Each of the 12 crystals that contain gallium in the table has its elastic constant C12, elastic constant C13, Poisson's ratio and mean nearest-neighbour distance from a calculation with GFN1-xTB, run in tblite.

| crystal | C12 (GPa) | C13 (GPa) | Poisson's ratio | mean nearest-neighbour distance (Å) |
|---|---|---|---|---|
| AlGaInAs3 (P3m1) | 45 | 42 | 0.36 | 2.4755 |
| Ga2In3AsP4 (R3m) | 47 | 44 | 0.31 | 2.4968 |
| Ga4SbAsP2 (P-42m) | 50 | 49 | 0.30 | 2.4859 |
| GaIn2P3 (P3m1) | 49 | 46 | 0.32 | 2.4951 |
| VGa3O7 (R3m) | 81 | 71 | 0.39 | 1.7657 |
| AlGa2As3 (P3m1) | 38 | 34 | 0.29 | 2.4563 |
| Al2Ga3As2P3 (R3m) | 43 | 35 | 0.28 | 2.4218 |
| Ga5BAs6 (P3m1) | 55 | 36 | 0.31 | 2.3825 |
| Al2Ga6As7P (P3m1) | 39 | 24 | 0.27 | 2.4555 |
| GaInP2 (R3m) | 48 | 43 | 0.30 | 2.4521 |
| AlGa2In3P6 (P31m) | 50 | 41 | 0.31 | 2.4352 |
| GaIn6P7 (R3m) | 51 | 46 | 0.33 | 2.5447 |

Crystals with a higher elastic constant C13 mostly have a higher elastic constant C12 as well. The tendency does not hold for Ga2In3AsP4 and Ga5BAs6. The elastic constant C13 of Ga2In3AsP4 is higher (44 GPa against 36 GPa), but its elastic constant C12 is lower (47 GPa against 55 GPa). GaInP2 and AlGa2In3P6 also break the trend. The elastic constant C13 of GaInP2 is higher (43 GPa vs. 41 GPa), but its elastic constant C12 is lower (48 GPa vs. 50 GPa). The 5 crystals that contain aluminium have a mean elastic constant C12 of 43 GPa, the others one of 54 GPa. VGa3O7 has the highest elastic constant C12 in the table, 81 GPa, and AlGa2As3 has the lowest, at 38 GPa. Whether every crystal here can actually be made is not answered by these calculations. Some are known only on paper.